This table contains 10 films with (001) faces with their density of states near the Fermi level and mean nearest-neighbour distance, calculated with PBEsol in GPAW.

```
crystal        crystal structure    film  DOS within 0.2 eV of the Fermi level (states/eV per atom)  mean nearest-neighbour distance (Å)
InN(001)               rock salt  18.6 Å                                                        0.2                                2.311
Au(001)                      fcc  10.4 Å                                                        0.3                                2.885
HfMo2Si6(001)               C222  19.5 Å                                                        0.4                                2.536
TiMoSi4(001)                P2/c   8.9 Å                                                        0.6                                2.463
Ti2SiGe3(001)               P2/c   6.5 Å                                                        0.8                                2.587
IrW(001)                    Pmma   9.6 Å                                                        0.8                                2.684
ZrSi(001)                   Pnma   7.9 Å                                                        0.9                                2.552
Re2Si(001)                I4/mmm   9.5 Å                                                        0.9                                2.505
W2Mo(001)                 I4/mmm   9.5 Å                                                        1.0                                2.644
GaRu2Bi(001)                P2_1  10.1 Å                                                        1.0                                2.567
```

For HfMo2Si6(001) and ZrSi(001), mean nearest-neighbour distance is nearly the same, 2.536 Å and 2.552 Å. Density of states near the Fermi level, at 0.4 states/eV per atom and 0.9 states/eV per atom, is clearly different. Across the listed crystals, mean nearest-neighbour distance and density of states near the Fermi level vary without a clear connection.